The following table contains calculated values of the minimum direct gaps for 7 crystals that contain oxygen. The calculations were carried out in VASP with G0W0@PBE. The geometries were taken from an earlier relaxation with PBEsol. The mean atomic mass is determined by the formula alone and does not come from the calculations.

```json
[
  {"crystal": "ZrHf2GeO8 (Pmm2)", "mean atomic mass (u)": 54.07, "minimum direct gap (eV)": 2.36},
  {"crystal": "SrTiO3 (P4/mbm)", "mean atomic mass (u)": 36.70, "minimum direct gap (eV)": 3.39},
  {"crystal": "Sr2PtSeO6 (C2/m)", "mean atomic mass (u)": 54.53, "minimum direct gap (eV)": 4.18},
  {"crystal": "ScInO3 (Cm)", "mean atomic mass (u)": 41.55, "minimum direct gap (eV)": 4.25},
  {"crystal": "LaAlO3 (Imma)", "mean atomic mass (u)": 42.78, "minimum direct gap (eV)": 5.37},
  {"crystal": "CaTa2O6 (P-31m)", "mean atomic mass (u)": 55.33, "minimum direct gap (eV)": 5.97},
  {"crystal": "TiSi2SnO8 (P3)", "mean atomic mass (u)": 29.23, "minimum direct gap (eV)": 6.43}
]
```

TiSi2SnO8 is found to have the largest minimum direct gap in the table (6.43 eV), while ZrHf2GeO8 has the smallest (2.36 eV). No clear relation between the minimum direct gap and the mean atomic mass is seen in this table. Sr2PtSeO6 and ScInO3 have nearly the same minimum direct gap (4.18 eV and 4.25 eV), but clearly different values of the mean atomic mass (54.53 u and 41.55 u).